**Comparison of crystals of space group P4mm that contain molybdenum by transverse speed of sound and maximum zone-centre phonon frequency without LO shift**

All values below come from MACE-MPA-0 calculations in MACE 0.3.16 and give the transverse speed of sound and maximum zone-centre phonon frequency without LO shift of 11 crystals of space group P4mm that contain molybdenum.

```
crystal     transverse speed of sound (km/s)  max. phonon at Γ, no LO shift (cm⁻¹)
MoSiGe                                  4.35                                384.73
TiMoCN                                  4.46                                628.56
Nb3Mo3C4                                3.98                                673.41
AlNiRuMo                                3.21                                257.08
TiTaMo2                                 2.49                                253.63
MoTeO6                                  4.38                                851.28
CoCu2Mo                                 2.32                                210.14
MnAl2Mo3                                3.11                                312.55
TiCo3Ru3Mo                              3.18                                219.66
NiCuPtMo9                               2.31                                217.55
CuPtRuMo9                               1.73                                205.81
```

- Sorting by transverse speed of sound roughly sorts by maximum zone-centre phonon frequency without LO shift too: the higher the transverse speed of sound, the higher the maximum zone-centre phonon frequency without LO shift, on the whole.
- Not every pair follows the rule. The transverse speed of sound of MoSiGe is higher than that of Nb3Mo3C4, 4.35 km/s against 3.98 km/s, yet its maximum zone-centre phonon frequency without LO shift, 384.73 cm⁻¹, is lower than that of Nb3Mo3C4, 673.41 cm⁻¹.
- Averaged over the 3 crystals that contain copper, the maximum zone-centre phonon frequency without LO shift is 211.17 cm⁻¹. The others average 447.61 cm⁻¹.